# Table of volume per atom and density of states near the Fermi level for crystals of three elements

The volume per atom and density of states near the Fermi level of 12 crystals of three elements were calculated with N12, using VASP 6.6.1, and are given in the table.

\begin{tabular}{lrrr}
\hline
crystal & structure & volume per atom (Å³) & DOS within 0.2 eV of the Fermi level (states/eV per atom) \\
\hline
CaMn2As2 & P-3m1 & 17.53 & 0.67 \\
BaPdSe3 & P6\_3/mmc & 25.09 & 0.45 \\
SrNiGe3 & I4mm & 18.29 & 0.33 \\
Li2GaRh & F-43m & 12.93 & 0.33 \\
Ni3Sn2Sb & P6/mmm & 16.68 & 0.62 \\
Si4GeSn3 & P3m1 & 25.06 & 0.02 \\
As2SeO2 & I4/mmm & 13.77 & 0.06 \\
Pb2SO & Pmma & 21.29 & 0.04 \\
Ni3AuSn2 & P6/mmm & 16.37 & 0.55 \\
Ni3CuSn2 & P6/mmm & 15.71 & 0.51 \\
NiPtGe2 & Pmc2\_1 & 14.43 & 0.29 \\
CaMn2P2 & P-3m1 & 15.74 & 0.81 \\
\hline
\end{tabular}

Volume per atom spans from 12.93 Å³ for Li2GaRh to 25.09 Å³ for BaPdSe3. Volume per atom and density of states near the Fermi level are not clearly related here. For BaPdSe3 and Si4GeSn3, volume per atom nearly matches (25.09 Å³ vs 25.06 Å³), but density of states near the Fermi level does not (0.45 states/eV per atom vs 0.02 states/eV per atom).